Using r2SCAN as implemented in VASP, the density of states near the Fermi level, volume per atom and density of 10 crystals that contain titanium were calculated. The results are shown below. The mean atomic mass is taken from the formula of each crystal, not from the calculations.

| crystal | structure | DOS within 0.2 eV of the Fermi level (states/eV per atom) | volume per atom (Å³) | density (g/cm³) | mean atomic mass (u) |
|---|---|---|---|---|---|
| Ti2SiC | Pmmn | 0.348 | 13.25 | 4.25 | 34.0 |
| BaSrTiNbO6 | F-43m | 0.211 | 12.95 | 5.92 | 46.2 |
| HfTi2CN2 | P-3m1 | 0.318 | 10.52 | 8.27 | 52.4 |
| Sr2Ti2As2OF2 | I4/mmm | 0.384 | 17.74 | 4.94 | 52.8 |
| TiTaAl5Co | P4/mmm | 0.486 | 14.90 | 5.89 | 52.8 |
| LaTi2BiO6 | R32 | 0.402 | 12.23 | 7.33 | 54.0 |
| TiPd | P2_1/m | 0.986 | 15.51 | 8.26 | 77.1 |
| HfTiTa2Si4 | R3m | 0.518 | 17.32 | 8.39 | 87.6 |
| TiW | R3 | 0.756 | 16.31 | 11.79 | 115.9 |
| Ti2TaW3 | P3m1 | 0.962 | 16.40 | 13.98 | 138.0 |

The density ranges from 4.25 g/cm³ for Ti2SiC to 13.98 g/cm³ for Ti2TaW3. Crystals with a higher density mostly also have a higher mean atomic mass. BaSrTiNbO6 goes against this trend. Its density is higher than that of Sr2Ti2As2OF2, 5.92 g/cm³ against 4.94 g/cm³. Yet its mean atomic mass is lower, 46.2 u against 52.8 u. Even with heavier atoms, Sr2Ti2As2OF2 ends up less dense than BaSrTiNbO6, because its volume per atom of 17.74 Å³ exceeds the 12.95 Å³ of BaSrTiNbO6. Since density is mean atomic mass over volume per atom, the larger volume decides the outcome. Averaged over the 3 crystals that contain oxygen, the density is 6.06 g/cm³, compared with 8.69 g/cm³ for the rest.